# Crystals with the half-Heusler structure: calculated refractive index, lattice parameter a and band gap

Calculations with VASP 6.6.1 at the LDA level yielded the refractive index, lattice parameter a and band gap reported below for 7 crystals with the half-Heusler structure.

```
crystal  long-wavelength refractive index  a (Å)  band gap (eV)
BaClF                               1.670  6.740           5.77
HfPtSn                              3.974  6.271           0.97
ZrPtGe                              4.142  6.102           1.28
HfPtGe                              4.083  6.066           1.22
CaClF                               1.695  6.029           6.03
TiPtGe                              4.382  5.883           0.87
TiPtSi                              4.258  5.811           0.88
```

Of all entries, TiPtGe shows the highest refractive index, 4.382, and BaClF the lowest, 1.670. In general, a larger band gap goes along with a lower refractive index in this set.

Not all pairs follow the trend. For ZrPtGe, the band gap is larger than for HfPtSn (1.28 eV against 0.97 eV), while the refractive index of ZrPtGe (4.142) is higher than that of HfPtSn (3.974). The series TiPtGe 4.382, ZrPtGe 4.142, HfPtGe 4.083 shows a refractive index that decreases with every step down the group of the changing element.